Density, formation energy and mean nearest-neighbour distance for crystals that contain nickel

Calculated values (PBE, VASP) of the density, formation energy and mean nearest-neighbour distance are tabulated for 16 crystals that contain nickel. Unlike the other columns, the mean atomic mass is fixed by the formula.

| crystal | structure | density (g/cm³) | mean atomic mass (u) | formation energy (eV/atom) | mean nearest-neighbour distance (Å) |
|---|---|---|---|---|---|
| NiPt2Rh | P3m1 | 15.96 | 138 | 0.039 | 2.6246 |
| Al3NiPt | P3m1 | 7.34 | 67 | -0.796 | 2.4864 |
| KNiF3 | cubic perovskite | 3.79 | 31 | -2.217 | 2.2075 |
| TiNi3Ru3W | Pmm2 | 11.22 | 89 | -0.192 | 2.6179 |
| NbAl2Ni | I4/mmm | 5.82 | 51 | -0.173 | 2.6746 |
| CoNi3B2 | Fmm2 | 8.12 | 43 | -0.265 | 2.1245 |
| In7Ni4Sb | R3m | 7.89 | 97 | -0.142 | 2.6722 |
| Co2NiPdSi3Ge | Pm | 7.00 | 55 | -0.443 | 2.3153 |
| NiRuSi2 | Pmn2_1 | 6.89 | 54 | -0.589 | 2.3534 |
| Fe8Co5Ni3 | P2/m | 8.29 | 57 | -0.007 | 2.4573 |
| Mn4Ni5Pt | P4/mmm | 9.40 | 71 | -0.060 | 2.5032 |
| VCoNiRuSi8 | Cm | 4.86 | 41 | -0.293 | 2.3365 |
| NiCuRh4S8 | F-43m | 5.58 | 56 | -0.452 | 2.2827 |
| NiPd3Si8 | Pmmm | 5.33 | 50 | -0.227 | 2.4307 |
| Ni4Si3Sn | R3 | 7.00 | 55 | -0.239 | 2.3714 |
| ZnNiSn2 | P-3m1 | 7.60 | 90 | -0.145 | 2.6001 |

As a rule, the mean atomic mass rises with the density in this table. An exception is CoNi3B2: its density is higher than that of NiCuRh4S8 (8.12 g/cm³ against 5.58 g/cm³), yet its mean atomic mass is lower (43 u against 56 u). Density is the mean atomic mass divided by the volume per atom. For NiCuRh4S8 the volume per atom is 16.78 Å³, against 8.75 Å³ for CoNi3B2, which is why NiCuRh4S8 is the less dense of the two in spite of its heavier atoms. A further exception is found for Fe8Co5Ni3 and ZnNiSn2: Fe8Co5Ni3 has the higher density (8.29 g/cm³ against 7.60 g/cm³), yet its mean atomic mass is lower than that of ZnNiSn2 (57 u against 90 u). ZnNiSn2 is less dense than Fe8Co5Ni3 even though its atoms are heavier. The reason is the larger volume per atom of ZnNiSn2, 19.75 Å³, compared with 11.48 Å³ for Fe8Co5Ni3. Density is mean atomic mass over volume per atom. A mean density of 10.90 g/cm³ is found for the 3 crystals that contain platinum, against 6.88 g/cm³ for the rest. PBE usually gives volumes slightly larger than measured, and so densities slightly too low.